Values: defect formation energy and density of states near the Fermi level of 12 point defects in crystals that contain silicon, obtained from PBEsol calculations run in the unnamed code.

| crystal | crystal structure | defect | defect formation energy (eV) | DOS within 0.4 eV of the Fermi level (states/eV per atom) |
|---|---|---|---|---|
| LaFeSi | P4/nmm | Fe vacancy, cell of 23 atoms | 1.5 | 0.903 |
| La2CuIr4Si3 | P-4m2 | Ir vacancy (site 2 of 3), cell of 29 atoms | 2.6 | 0.526 |
| VCoNiSi3 | R3m | Si-on-Co antisite (next to 7 Si and 1 V), cell of 36 atoms | 2.5 | 0.514 |
| HfNi2Si2 | I4/mmm | Hf-on-Ni antisite, cell of 25 atoms | 2.8 | 0.448 |
| WSiC2 | P6_3mc | W-on-Si antisite, cell of 32 atoms | 1.4 | 0.402 |
| Ti2Si3Ge | C2 | Si-on-Ti antisite (next to 3 Ge and 7 Si), cell of 36 atoms | 4.2 | 0.395 |
| W4Si5Ge3 | Amm2 | Si vacancy (next to 1 Ge, 4 Si and 5 W), cell of 23 atoms | 2.7 | 0.330 |
| NiSi2 | I4/mcm | Si vacancy, +0.8% biaxial strain in the (001) plane, cell of 23 atoms | 0.6 | 0.326 |
| NiPtSi2 | Pmc2_1 | Pt-on-Ni antisite, cell of 32 atoms | -0.2 | 0.264 |
| Ni2RuSi6 | Immm | Ru interstitial, cell of 37 atoms | -0.6 | 0.233 |
| Si2GeC | Cm | Ge-on-Si antisite (site 4 of 6), cell of 36 atoms | 0.3 | 0.196 |
| Si5C3 | P3m1 | Li interstitial, cell of 33 atoms | 0.1 | 0.174 |

Broadly, density of states near the Fermi level and defect formation energy rise together, so a higher density of states near the Fermi level usually means a higher defect formation energy. The trend fails for the Fe vacancy in LaFeSi against the Si-on-Ti antisite in Ti2Si3Ge. With the higher density of states near the Fermi level (0.903 states/eV per atom against 0.395 states/eV per atom), the Fe vacancy in LaFeSi has the lower defect formation energy (1.5 eV against 4.2 eV). Of all entries, the Si-on-Ti antisite in Ti2Si3Ge has the highest defect formation energy, at 4.2 eV, while the Ru interstitial in Ni2RuSi6 has the lowest, at -0.6 eV. The defects are neutral, and their energies are for atoms exchanged with the pure elements.